## Crystals of space group P4/mmm and their calculated Young's modulus, density, elastic constant C13 and elastic constant C11

The table below lists the Young's modulus, density, elastic constant C13 and elastic constant C11 of 9 crystals of space group P4/mmm, calculated with MACE-MPA-0 in MACE 0.3.16.

<table>
<tr><th>crystal</th><th>Young's modulus (GPa)</th><th>density (g/cm³)</th><th>C13 (GPa)</th><th>C11 (GPa)</th></tr>
<tr><td>Ti2AlGa</td><td>179.40</td><td>5.0</td><td>101.6</td><td>220.7</td></tr>
<tr><td>LiInO</td><td>81.83</td><td>5.6</td><td>28.6</td><td>130.5</td></tr>
<tr><td>La2ScGaO6</td><td>231.08</td><td>6.4</td><td>99.6</td><td>291.5</td></tr>
<tr><td>Fe3Pd4Pt</td><td>196.02</td><td>11.3</td><td>149.8</td><td>297.4</td></tr>
<tr><td>VIr</td><td>305.19</td><td>14.6</td><td>193.1</td><td>475.6</td></tr>
<tr><td>Y2PCl3</td><td>74.22</td><td>3.1</td><td>5.5</td><td>120.7</td></tr>
<tr><td>Mn6InGeC2</td><td>194.28</td><td>7.4</td><td>73.8</td><td>251.7</td></tr>
<tr><td>Ba4Zr5PbO15</td><td>208.04</td><td>6.3</td><td>84.6</td><td>286.5</td></tr>
<tr><td>NdTiSO2</td><td>124.98</td><td>5.6</td><td>79.7</td><td>237.7</td></tr>
</table>

Y2PCl3 shows the lowest density (3.1 g/cm³), and VIr the highest (14.6 g/cm³). The density and the elastic constant C11 broadly rise together. Crystals with a higher density mostly also have a higher elastic constant C11. One departure from the trend: LiInO has a higher density than Ti2AlGa (5.6 g/cm³ versus 5.0 g/cm³), while its elastic constant C11 is lower (130.5 GPa versus 220.7 GPa).